**Calculated mean nearest-neighbour distance and formation energy for crystals that contain manganese**

Calculations with PBE in GPAW 26.7.0 give the mean nearest-neighbour distance and formation energy shown here. The set holds 15 crystals that contain manganese. The calculations do not give the mean atomic mass. It follows directly from the formula.

```
crystal,mean atomic mass (u),mean nearest-neighbour distance (Å),formation energy (eV/atom)
LiMn2S4 (spinel),35.0,2.35,-0.7539
MnZnSeS (Cm),57.8,2.39,-0.6353
MnGa2Se4 (I-42m),72.9,2.48,-0.5504
VMnAlC (P3m1),36.2,2.15,-0.3463
Mn5Si3 (P6_3/mcm),44.9,2.39,-0.3293
VMn (CsCl type),52.9,2.49,-0.3006
Mn5CuSe6 (R-3),67.7,2.64,-0.2897
MnPd (P4/mmm),80.7,2.72,-0.2361
MnCoPdPt (Pmmm),103.8,2.69,-0.1276
MnNi5Pt6 (P4/mmm),126.6,2.65,-0.1136
TaMnFe4 (P-6m2),76.5,2.49,-0.0800
Mn2In8CuAu (P422),107.4,2.82,0.0035
MnFe2Co (P4mm),56.4,2.45,0.0110
MnFe7 (P2/m),55.7,2.44,0.0249
MgMnSn2H6 (Amm2),32.3,1.70,0.3123
```

Mean nearest-neighbour distance and mean atomic mass tend to move together. Where the mean nearest-neighbour distance is larger, the mean atomic mass is mostly higher. Take VMn and MnZnSeS. VMn has the larger mean nearest-neighbour distance, 2.49 Å against 2.39 Å. But its mean atomic mass is lower, 52.9 u against 57.8 u. By mean nearest-neighbour distance, Mn5CuSe6 and MnNi5Pt6 are almost equal (2.64 Å and 2.65 Å). By mean atomic mass, they are not: 67.7 u against 126.6 u.